**Calculated volume per atom and formation energy of crystals that contain scandium**

For 9 crystals that contain scandium, the volume per atom and formation energy were calculated with PET-OMAD-S, using UPET. The results are gathered in the table below.

\begin{tabular}{lrr}
\hline
crystal & volume per atom (Å³) & formation energy (eV/atom) \\
\hline
LaSc3Si4Ge4 (C222) & 19.06 & -0.4623 \\
Sc6As2S (C2/m) & 19.72 & -1.1647 \\
YSc2AlN4 (P4/mmm) & 11.47 & -1.7131 \\
LaScSi2Ge2 (P2) & 20.15 & -0.4889 \\
ScAl2In3N6 (Cm) & 13.50 & -0.7244 \\
YScInN3 (P-3m1) & 12.63 & -1.2398 \\
YScGaN3 (Imm2) & 11.75 & -1.2732 \\
ScInN2 (P2/m) & 11.86 & -0.9349 \\
ScAgSn (P-62m) & 20.62 & -0.5292 \\
\hline
\end{tabular}

If we compare the volume per atom with the formation energy, we see a general tendency for a larger volume per atom to come with a higher formation energy. An exception is Sc6As2S. Its volume per atom (19.72 Å³) is larger than that of ScAl2In3N6 (13.50 Å³), while its formation energy (-1.1647 eV/atom) is lower than that of ScAl2In3N6 (-0.7244 eV/atom).